## Calculated band gap, electron affinity and ionisation energy: films with (101) faces

Let me start with what is in the table: 12 films with (101) faces and their band gap, electron affinity and ionisation energy, each value from a VASP calculation with HSE06. Just so it's clear where the structures come from, they had been relaxed with PBEsol beforehand, not with the method used for these values.

| crystal | crystal structure | film | band gap (eV) | electron affinity (eV) | ionisation energy (eV) |
|---|---|---|---|---|---|
| SnF2(101) | P4_12_12 | 8.6 Å | 4.388 | 2.079 | 6.5 |
| TiO2(101) | I4_1/amd | 10.5 Å | 4.018 | 4.508 | 8.5 |
| Li3Mg4CuN4(101) | – | 12 Å, Cu at the surface | 2.255 | 1.978 | 4.2 |
| LiMgN(101) | – | 12 Å, Li at the surface | 2.119 | 1.745 | 3.9 |
| Ge3S2O4(101) | – | 7 Å, S at the surface | 2.070 | 4.825 | 6.9 |
| KInTe2(101) | I4/mcm | 11.1 Å | 1.973 | 3.257 | 5.2 |
| NiS(101) | P4_2/mmc | 8.5 Å | 1.458 | 4.683 | 6.1 |
| Ge3Se2O4(101) | – | 7 Å, Se at the surface | 1.442 | 4.351 | 5.8 |
| InTlTe2(101) | I4/mcm | 8.1 Å | 1.378 | 3.716 | 5.1 |
| InTe(101) | I4/mcm | 5.4 Å | 1.036 | 3.889 | 4.9 |
| Li3Mg4AgN4(101) | – | 12 Å, Ag at the surface | 0.997 | 2.668 | 3.7 |
| KLi3Mg4N4(101) | – | 12 Å, K at the surface | 0.430 | 1.390 | 1.8 |

Nothing in the table has an electron affinity above that of Ge3S2O4(101), 4.825 eV, or below that of KLi3Mg4N4(101), 1.390 eV. On the whole, ionisation energy and electron affinity go up together, in the sense that crystals whose ionisation energy is higher mostly have a larger electron affinity.

Not every pair fits. With 6.5 eV, SnF2(101) has a higher ionisation energy than InTe(101) (4.9 eV), and still its electron affinity of 2.079 eV is smaller than that of InTe(101), 3.889 eV. Averaging the electron affinity over the 4 crystals that contain magnesium gives 1.945 eV. Over the others it gives 3.913 eV.